For 6 crystals of space group Fd-3m, the effective electron mass, longitudinal speed of sound and Young's modulus were calculated with PBE using GPAW, and the results are collected in the following table.

```
crystal   electron mass (mₑ)  longitudinal speed of sound (km/s)  Young's modulus (GPa)
Si3N4                  0.384                              12.593                  575.1
Ba2Ta2O7               0.817                               5.989                  219.4
Ta2Zn2O7               0.286                               5.682                  185.6
Sr2Ta2O7               0.760                               6.341                  238.3
TiO2                   0.973                               8.004                   48.5
Ge3N4                  0.175                               8.307                  387.9
```

The Young's modulus spans from 48.5 GPa for TiO2 up to 575.1 GPa for Si3N4. On the whole, a higher Young's modulus goes with a higher longitudinal speed of sound in this table. An exception to the tendency is found in Ba2Ta2O7 and TiO2, where the Young's modulus is higher for Ba2Ta2O7 (219.4 GPa versus 48.5 GPa) while the longitudinal speed of sound of Ba2Ta2O7 is lower (5.989 km/s versus 8.004 km/s).